Computed band gap and mean nearest-neighbour distance for a set of films that contain tellurium

The table below lists the band gap and mean nearest-neighbour distance of 9 films that contain tellurium, calculated with AM05 in SIESTA.

```
crystal              crystal structure                    film  band gap (eV)  mean nearest-neighbour distance (Å)
KInTe2(101)                     I4/mcm                  11.3 Å           1.27                               2.9673
MgTe(10-10)                  NiAs type                   7.3 Å           1.57                               2.9339
HgCdTe2(11-20)                       –  7 Å, Te at the surface           1.30                               2.8125
SrMgTeSe(11-20)                    R3m                   4.3 Å           2.42                               2.7163
Cd3Hg3Te2Se4(11-20)                  –  7 Å, Se at the surface           0.97                               2.7121
PtTe2(10-10)                 CdI2 type                  10.5 Å           0.00                               2.6711
CdHgTeSe(11-20)                    R3m                   8.9 Å           1.07                               2.6684
ZnTe(11-20)                   wurtzite                   6.4 Å           2.33                               2.6115
Zn5TeSe2S2(100)                  I-4m2                   4.0 Å           2.28                               2.3572
```

Of all entries, SrMgTeSe(11-20) has the largest band gap and PtTe2(10-10) the smallest band gap, at 2.42 eV and 0.00 eV respectively. Taken across the table, band gap and mean nearest-neighbour distance vary without any evident pattern between them.